## Memo on maximum atomic spin moments of crystals of three elements

The maximum atomic spin moments of 6 crystals of three elements are tabulated below. I obtained them from calculations with LDA, carried out in CP2K. I did not relax the structures in this step. They had been relaxed with r2SCAN+rVV10 beforehand. Unlike the calculated columns, the mean atomic mass needs nothing beyond the formula.

| crystal | structure | max. spin moment of an atom (μB) | mean atomic mass (u) |
|---|---|---|---|
| NiPSe3 | R-3 | 0.915 | 65 |
| CrSBr | Pmmn | 3.215 | 55 |
| MnGeTe3 | R-3 | 4.226 | 102 |
| MnSb2F12 | P-1 | 4.829 | 35 |
| MnSnSe4 | C2/m | 3.403 | 82 |
| NiH2O2 | P-3m1 | 1.573 | 19 |

There is no consistent pattern linking mean atomic mass to maximum atomic spin moment among these entries. Taking only the 3 crystals that contain manganese, I get a mean maximum atomic spin moment of 4.153 μB, compared with 1.901 μB for all other entries.